Change in volume per atom and maximum gap near the Fermi level of point defects in crystals that contain lithium

The change in volume per atom and maximum gap near the Fermi level of 7 point defects in crystals that contain lithium follow. They were calculated with VASP 6.6.1, using PBE+D3(BJ).

| crystal | crystal structure | defect | change in volume (%) | max. gap near the Fermi level (eV) |
|---|---|---|---|---|
| Li3LaSeC | P3m1 | As-doped, cell of 24 atoms | 0.26 | 1.383 |
| LiInO2 | P4/nmm | 25% Mg, +1.5% biaxial strain in the (001) plane | 2.00 | 1.417 |
| LiH2N | P4_2/ncm | 6.25% Mn | 3.24 | 1.193 |
| LiHO | P4/nmm | Pd-doped, −1% biaxial strain in the (001) plane, cell of 24 atoms | -4.29 | 0.893 |
| LiInI2Br2 | P2/m | Sn-doped, cell of 24 atoms | 0.11 | 1.347 |
| Li2AlInS4 | I-4 | Ga-doped, cell of 32 atoms | -1.65 | 3.060 |
| LiC | Immm | 12.5% Mg, −1.5% biaxial strain in the (100) plane | -1.68 | 2.913 |

No consistent relation between the change in volume per atom and the maximum gap near the Fermi level appears in this set. The largest change in volume per atom belongs to LiH2N with 6.25% Mn, at 3.24 %. The smallest change in volume per atom belongs to Pd-doped LiHO, at -4.29 %.